For 8 point defects in crystals that contain oxygen, the maximum atomic spin moment and gap between filled and empty levels were calculated with PW91, using VASP 6.6.1. The results are given in the following table. The crystal structures had been relaxed beforehand with a different method, r2SCAN.

```
crystal    crystal structure                            defect  max. spin moment of an atom (μB)  gap between filled and empty levels (eV)
Na3ClO                 Pm-3m        Se-doped, cell of 40 atoms                              0.14                                      0.00
LaInCu2O4               C2/m        Hg-doped, cell of 32 atoms                              0.15                                      0.00
Si3GeO8                   C2        Al-doped, cell of 48 atoms                              0.17                                      0.00
CaZnC2O6                 R-3         B-doped, cell of 40 atoms                              0.18                                      0.05
Na2SO4                  Fddd         F-doped, cell of 28 atoms                              0.26                                      0.90
LiTaO3                   R3c        Hg-doped, cell of 70 atoms                              0.40                                      0.25
GaCuW2O8                  P2                           12.5% N                              0.55                                      0.27
MgO                rock salt  F interstitial, cell of 55 atoms                              0.56                                      1.09
```

- The maximum atomic spin moment of GaCuW2O8 with 12.5% N is 0.55 μB and that of the F interstitial in MgO is 0.56 μB, almost equal. Their gap between filled and empty levels, however, differs clearly: 0.27 eV against 1.09 eV.
- A larger maximum atomic spin moment mostly goes together with a larger gap between filled and empty levels in this table.
- One departure from this concerns Hg-doped LiTaO3 and F-doped Na2SO4. Although the maximum atomic spin moment of Hg-doped LiTaO3 is larger, at 0.40 μB against 0.26 μB, its gap between filled and empty levels is smaller, at 0.25 eV against 0.90 eV.